The surface energy, work function and density of states near the Fermi level of films with (111) faces as calculated

The surface energy, work function and density of states near the Fermi level shown in the table for 7 films with (111) faces are not measured but computed, using PBEsol as implemented in ABINIT 10.8.3.

| crystal | crystal structure | film | surface energy (J/m²) | work function (eV) | DOS within 0.2 eV of the Fermi level (states/eV per atom) |
|---|---|---|---|---|---|
| Al2Pt(111) | antifluorite | 10.2 Å | 1.311 | 4.31 | 0.385 |
| Al(111) | fcc | 11.7 Å | 1.004 | 4.16 | 0.477 |
| Au(111) | bcc | 3.7 Å | 1.335 | 5.21 | 0.407 |
| Rh(111) | fcc | 4.4 Å | 2.431 | 5.31 | 1.841 |
| W(111) | bcc | 5.5 Å | 3.898 | 4.29 | 0.820 |
| Ta3Cu(111) | Cu3Au type | 4.6 Å | 2.541 | 4.59 | 1.370 |
| Sc3Al(111) | Cu3Au type | 12.6 Å | 1.405 | 3.81 | 1.527 |

Rh(111) stands out with a work function of 5.31 eV, the largest in the table, while the work function of Sc3Al(111), at 3.81 eV, is the smallest. For this set of crystals, the work function and the surface energy vary largely independently of one another. Although Al2Pt(111) and W(111) hardly differ in work function (4.31 eV and 4.29 eV), they are clearly apart in surface energy, the values being 1.311 J/m² for Al2Pt(111) and 3.898 J/m² for W(111). If we separate out the 3 crystals that contain aluminium, their mean work function is 4.09 eV, while the others average 4.85 eV.